Computed elastic constant C11, estimated Vickers hardness, elastic constant C33 and transverse speed of sound across crystals that contain aluminium

Here you will find 20 crystals that contain aluminium with their elastic constant C11, estimated Vickers hardness, elastic constant C33 and transverse speed of sound, each value calculated using PBEsol as implemented in VASP.

```
crystal,structure,C11 (GPa),estimated Vickers hardness (GPa),C33 (GPa),transverse speed of sound (km/s)
AlGaIn2Sb4,P-42m,68.55,3.57,68.02,2.1
InAlSb2,I-42d,70.77,3.74,70.83,2.2
Al3GaIn2Sb6,P3m1,84.55,3.75,100.36,2.2
Al2InSb2As,I-4m2,98.08,4.14,76.41,2.4
AlGa2Sb3,I-4m2,98.11,4.59,81.39,2.4
Al4Sb2AsP,I-42m,96.25,5.18,95.74,3.0
Al2InAs3,P3m1,118.11,5.18,128.13,2.8
Al2InAs2N,I-4m2,148.26,5.33,92.55,2.7
Al3InAs4,R3m,121.24,5.35,131.11,2.9
Al2GaSbAs2,I-4m2,118.15,5.37,97.03,2.8
Al2GaInP4,P-42m,120.98,6.47,116.42,3.5
Al5AsP4,I-4,133.82,6.71,123.77,4.1
Al4GaAs3N2,I-4m2,182.68,7.70,135.39,3.5
Al2BSbP2,P3m1,169.09,8.02,192.11,3.9
Al2PN,P-4m2,196.79,8.96,160.95,4.6
AlB2Sb2As,P3m1,184.53,9.27,209.54,3.4
AlGa3PN3,P3m1,258.55,12.01,299.39,4.0
Al2Ga3InN6,R3,329.20,14.96,341.27,4.2
Al2GaN3,P3m1,389.45,17.27,424.35,5.2
Al5GaN6,P31m,374.27,17.74,368.38,5.6
```

Looking down the table, you will see that a higher elastic constant C11 mostly comes with a higher estimated Vickers hardness, although not in every case. Al2GaInP4 runs against this trend. Its estimated Vickers hardness is higher than that of Al2InAs2N (6.47 GPa against 5.33 GPa), yet its elastic constant C11 is lower (120.98 GPa against 148.26 GPa). The 7 crystals that contain nitrogen have a mean elastic constant C11 of 268.46 GPa. The others average 114.02 GPa. At 389.45 GPa, Al2GaN3 tops the table in elastic constant C11, while AlGaIn2Sb4 sits at the bottom with 68.55 GPa.